## Minimum optical phonon frequency, mean nearest-neighbour distance, density and band gap across crystals that contain lithium

Here we have 6 crystals that contain lithium. For each one, the minimum optical phonon frequency, mean nearest-neighbour distance, density and band gap were calculated with PBE in Quantum ESPRESSO 7.5.

| crystal | min. optical phonon at Γ (cm⁻¹) | mean nearest-neighbour distance (Å) | density (g/cm³) | band gap (eV) |
|---|---|---|---|---|
| LiPd2As (Heusler) | 101.60 | 2.6644 | 8.40 | 0.000 |
| Li3As (Fm-3m) | 179.68 | 2.6570 | 2.75 | 1.158 |
| LiGa2 (fluorite) | 102.87 | 2.5955 | 4.51 | 0.000 |
| LiAl2Ni (Heusler) | 212.75 | 2.5498 | 3.89 | 0.000 |
| Li3P (P6_3/mmc) | 126.98 | 2.4748 | 1.47 | 0.714 |
| LiGeBO4 (I-4) | 230.38 | 1.6022 | 3.54 | 4.520 |

Now compare the density with the band gap. Crystals whose density is higher mostly have a smaller band gap. This is a tendency, not a strict rule. LiGeBO4 and Li3P break the pattern. The density of LiGeBO4 is higher: 3.54 g/cm³ against 1.47 g/cm³. But its band gap is larger: 4.520 eV against 0.714 eV.